This page collects the surface energy and minimum direct gap of 15 films with (100) faces, as calculated with PBE in Quantum ESPRESSO 7.5.

| crystal | crystal structure | film | surface energy (J/m²) | minimum direct gap (eV) |
|---|---|---|---|---|
| ZnSiO3(100) | C2/m | 5.9 Å | −0.5 | 3.03 |
| SrBr2(100) | Pnma | 11.5 Å | 0.1 | 4.44 |
| K4I2O(100) | I4/mmm | 13.4 Å | 0.2 | 1.05 |
| In2Se3(100) | Imm2 | 6.2 Å | 0.3 | 1.46 |
| In3Sb2As(100) | I-4m2 | 6.9 Å | 0.4 | 0.57 |
| ZnO(100) | P4_2/mnm | 5.6 Å | 0.5 | 1.40 |
| YClO(100) | P4/nmm | 9.8 Å | 0.7 | 4.55 |
| GeO2(100) | rutile | 6.7 Å | 0.8 | 2.23 |
| SiO2(100) | rutile | 16.9 Å | 1.0 | 4.59 |
| Sr2HfTiO6(100) | I4/m | 11.3 Å | 1.0 | 3.00 |
| ZrO2(100) | P4_2/mnm | 7.4 Å | 1.1 | 3.64 |
| SrZrO3(100) | Pnma | 8.8 Å | 1.1 | 3.56 |
| AlGa4P5(100) | I-4 | 8.7 Å | 1.1 | 1.34 |
| ScGaO3(100) | Pnma | 8.1 Å | 1.3 | 2.47 |
| ZrHfO4(100) | Pmmn | 5.4 Å | 1.6 | 2.61 |

The table shows no clear relationship between the minimum direct gap and the surface energy. Of the crystals in the table, 3 contain zirconium. Their mean surface energy is 1.3 J/m², while that of the others is 0.6 J/m².